Computed density, Debye temperature, volume per atom and shear modulus of selected crystals of four elements

Below are the density, Debye temperature, volume per atom and shear modulus of 11 crystals of four elements. The values are results of PBE calculations carried out with GPAW.

| crystal | structure | density (g/cm³) | elastic Debye temperature (K) | volume per atom (Å³) | shear modulus (GPa) |
|---|---|---|---|---|---|
| ZnSnAsP | Pmm2 | 4.887 | 301.62 | 24.634 | 34 |
| ScAlGaN3 | P3m1 | 5.116 | 815.56 | 9.937 | 144 |
| Li3LaSeC | P3m1 | 4.315 | 388.07 | 16.081 | 38 |
| GaInSbAs | P3m1 | 5.330 | 237.91 | 29.692 | 26 |
| Ba2ZrTiO6 | P4mm | 5.940 | 518.35 | 14.251 | 86 |
| BaCaSn2O6 | Fm-3m | 6.076 | 524.43 | 13.961 | 89 |
| ZrTi3Ni4Sn4 | P-43m | 7.270 | 391.18 | 17.977 | 70 |
| Al2GaSb2As | I-4m2 | 4.412 | 294.51 | 27.735 | 32 |
| BaSrCd4As4 | C2/m | 5.911 | 232.17 | 27.370 | 26 |
| Si5GeSnC5 | R3 | 4.188 | 762.69 | 12.946 | 125 |
| ZnCdHg2S4 | P-42m | 5.905 | 208.00 | 24.860 | 19 |

Crystals with a higher shear modulus mostly also have a higher Debye temperature. ScAlGaN3 has the highest Debye temperature (815.56 K) and ZnCdHg2S4 the lowest (208.00 K).